This table contains calculated substitution energy, distance to the site's neighbours and change in volume per atom for 14 scandium-doped crystals. Method: PET-OMat-S. Code: UPET 0.3.1.

```json
[
  {"crystal": "HfTiO4", "crystal structure": "Pmn2_1", "defect": "Sc-doped, cell of 24 atoms", "substitution energy (eV)": 1.417, "mean distance to neighbours (Å)": 2.0582, "change in volume (%)": 2.28},
  {"crystal": "SnSO", "crystal structure": "P2_13", "defect": "Sc-doped, cell of 24 atoms", "substitution energy (eV)": -3.979, "mean distance to neighbours (Å)": 2.1060, "change in volume (%)": -1.15},
  {"crystal": "BaSn2PbO6", "crystal structure": "I-42m", "defect": "Sc-doped, cell of 30 atoms", "substitution energy (eV)": -3.864, "mean distance to neighbours (Å)": 2.1177, "change in volume (%)": -0.16},
  {"crystal": "Ba2ZrHfO6", "crystal structure": "P4/mmm", "defect": "Sc-doped, cell of 40 atoms", "substitution energy (eV)": 2.234, "mean distance to neighbours (Å)": 2.1385, "change in volume (%)": 0.11},
  {"crystal": "VSiC2", "crystal structure": "R3m", "defect": "Sc-doped, cell of 28 atoms", "substitution energy (eV)": -0.640, "mean distance to neighbours (Å)": 2.1842, "change in volume (%)": 2.29},
  {"crystal": "TaC", "crystal structure": "rock salt", "defect": "Sc-doped, cell of 54 atoms", "substitution energy (eV)": -1.034, "mean distance to neighbours (Å)": 2.2748, "change in volume (%)": 0.27},
  {"crystal": "HfNbAlC", "crystal structure": "P-3m1", "defect": "Sc-doped, cell of 32 atoms", "substitution energy (eV)": 0.436, "mean distance to neighbours (Å)": 2.2814, "change in volume (%)": 0.23},
  {"crystal": "Ta5Si3", "crystal structure": "P6_3/mcm", "defect": "Sc-doped, cell of 32 atoms", "substitution energy (eV)": 0.054, "mean distance to neighbours (Å)": 2.6606, "change in volume (%)": 0.44},
  {"crystal": "HfCo", "crystal structure": "CsCl type", "defect": "Sc-doped, cell of 32 atoms", "substitution energy (eV)": -0.100, "mean distance to neighbours (Å)": 2.7721, "change in volume (%)": -0.09},
  {"crystal": "HfIr3", "crystal structure": "Cu3Au type", "defect": "Sc-doped, cell of 32 atoms", "substitution energy (eV)": 0.788, "mean distance to neighbours (Å)": 2.8038, "change in volume (%)": -0.16},
  {"crystal": "NbCo4Mo", "crystal structure": "F-43m", "defect": "Sc-doped, cell of 24 atoms", "substitution energy (eV)": -0.127, "mean distance to neighbours (Å)": 2.8289, "change in volume (%)": 0.71},
  {"crystal": "Ti2WMoSi4", "crystal structure": "Pmm2", "defect": "Sc-doped, cell of 32 atoms", "substitution energy (eV)": 0.430, "mean distance to neighbours (Å)": 2.8295, "change in volume (%)": 1.18},
  {"crystal": "InRu", "crystal structure": "CsCl type", "defect": "Sc-doped, cell of 32 atoms", "substitution energy (eV)": -1.741, "mean distance to neighbours (Å)": 2.8302, "change in volume (%)": -0.08},
  {"crystal": "CaSi", "crystal structure": "Cmcm", "defect": "Sc-doped, cell of 32 atoms", "substitution energy (eV)": 0.057, "mean distance to neighbours (Å)": 3.4082, "change in volume (%)": -1.85}
]
```

Sc-doped CaSi has the largest distance to the site's neighbours in the table, 3.4082 Å. The smallest is that of Sc-doped HfTiO4, 2.0582 Å. Sorting by change in volume per atom does not bring the values of distance to the site's neighbours into any recognizable order. Crystals that contain oxygen (4 in the table) average 2.1051 Å in distance to the site's neighbours, against 2.6874 Å for the others.

The defects are neutral. Their energies refer to atoms exchanged with the pure elements.